# Crystals that contain zinc: density of states near the Fermi level, net spin moment per atom and degree of spin polarisation near the Fermi level

I calculated the density of states near the Fermi level, net spin moment per atom and degree of spin polarisation near the Fermi level of 7 crystals that contain zinc with LDA, using VASP, and the values are collected in the table below. I should mention that the geometries were relaxed beforehand with PBEsol. Keep in mind that the mean atomic mass is not a computed result. It is fixed by the composition.

```
crystal,structure,DOS within 0.2 eV of the Fermi level (states/eV per atom),net moment per atom (μB),degree of spin polarisation (%),mean atomic mass (u)
Mn2ZnS3,Immm,0.596,1.33,26.4,45
Zn3CrAs2Cl2,Cmm2,0.254,0.49,78.1,59
Mn3Zn4Ag,Cmmm,0.734,1.02,44.2,67
Mn3Zn4Au,Cmmm,0.684,1.02,41.8,78
Mn3Zn4Pt,Cmmm,0.687,1.08,42.7,78
MnZnSeS,R3m,0.595,1.15,15.5,58
Mn3Zn4Ni,Cmmm,0.752,1.04,40.7,61
```

Of all the crystals here, Zn3CrAs2Cl2 has the highest degree of spin polarisation near the Fermi level, 78.1 %, and MnZnSeS the lowest degree of spin polarisation near the Fermi level, 15.5 %. Where the degree of spin polarisation near the Fermi level is higher, the net spin moment per atom is mostly smaller. I'd point out Mn2ZnS3 and MnZnSeS as a counterexample. Mn2ZnS3 has a degree of spin polarisation near the Fermi level of 26.4 % and MnZnSeS one of 15.5 %, while their net spin moments per atom are 1.33 μB and 1.15 μB, so the net spin moment per atom of Mn2ZnS3 is larger.